Mean nearest-neighbour distance, elastic constant C13 and formation energy in crystals of space group P-3m1 from calculations

I calculated the mean nearest-neighbour distance, elastic constant C13 and formation energy of 10 crystals of space group P-3m1 with r2SCAN. The program used was the unnamed code. The results are collected in the table.

```
crystal    mean nearest-neighbour distance (Å)  C13 (GPa)  formation energy (eV/atom)
SrCa2F6                                  2.358       60.8                       −4.23
AlCu2Ru                                  2.583       93.3                        0.09
K3NaSe2O8                                1.914       13.4                       −1.54
K3NaS2O8                                 1.804       15.2                       −2.04
W5Mo4                                    2.729      210.9                        0.00
K3NaTe2O8                                2.034       11.8                       −1.51
Gd2O3                                    2.313       98.9                       −3.69
Al2InN3                                  2.096       83.6                       −0.80
Sc5InN6                                  2.255       95.5                       −1.80
Hf2PC                                    2.411      103.3                       −1.04
```

In most cases, a higher elastic constant C13 goes with a larger mean nearest-neighbour distance. Comparing K3NaS2O8 and K3NaTe2O8 shows an exception. The elastic constant C13 is higher for K3NaS2O8 (15.2 GPa) than for K3NaTe2O8 (11.8 GPa). The mean nearest-neighbour distance, however, is smaller for K3NaS2O8 (1.804 Å) than for K3NaTe2O8 (2.034 Å).

Likewise, Gd2O3 and AlCu2Ru go against the tendency. The elastic constant C13 is higher for Gd2O3 (98.9 GPa) than for AlCu2Ru (93.3 GPa). The mean nearest-neighbour distance of Gd2O3 (2.313 Å) is nevertheless smaller than that of AlCu2Ru (2.583 Å). W5Mo4 has an elastic constant C13 of 210.9 GPa. This is the highest elastic constant C13 in the table. K3NaTe2O8 has the lowest elastic constant C13, at 11.8 GPa. Of the crystals in the table, 3 contain sodium. Their mean elastic constant C13 is 13.5 GPa. The mean elastic constant C13 of all others is 106.6 GPa.

Not every crystal here has been made. Some exist only on paper. The calculations do not tell us which ones can be made.